The table below covers 9 crystals that contain lead. The Fermi velocity and density of states near the Fermi level in it were calculated with WC, using FLEUR MaX-R8.1. One thing to keep in mind: the structures were relaxed beforehand with a different method, r2SCAN.

| crystal | structure | mean Fermi velocity (×10⁵ m/s) | DOS within 0.2 eV of the Fermi level (states/eV per atom) |
|---|---|---|---|
| ThPb | I4_1/amd | 3.715 | 1.1 |
| ThPb | P4/mmm | 4.277 | 0.8 |
| BaMg2Pb | P4/mmm | 4.960 | 0.7 |
| Fe2PtPb | F-43m | 4.415 | 0.6 |
| CaMg2Pb | P4/mmm | 6.622 | 0.5 |
| SrMg2Pb | P4/mmm | 6.329 | 0.5 |
| PbSe | CsCl type | 4.555 | 0.5 |
| MnCo2Pb | Heusler | 4.885 | 0.4 |
| ZnPbSeS | P4/mmm | 6.934 | 0.2 |

There's a tendency here in the other direction. Where the density of states near the Fermi level is higher, the Fermi velocity is usually lower. Not every crystal fits, though. BaMg2Pb has a density of states near the Fermi level of 0.7 states/eV per atom against 0.5 states/eV per atom for PbSe, but its Fermi velocity, at 4.960 ×10⁵ m/s, is higher than the 4.555 ×10⁵ m/s of PbSe.

Take the 3 crystals that contain magnesium. Their mean Fermi velocity is 5.970 ×10⁵ m/s. For the remaining crystals it's 4.797 ×10⁵ m/s. If we go down the group in the series CaMg2Pb 6.622 ×10⁵ m/s, SrMg2Pb 6.329 ×10⁵ m/s, BaMg2Pb 4.960 ×10⁵ m/s, the Fermi velocity keeps falling.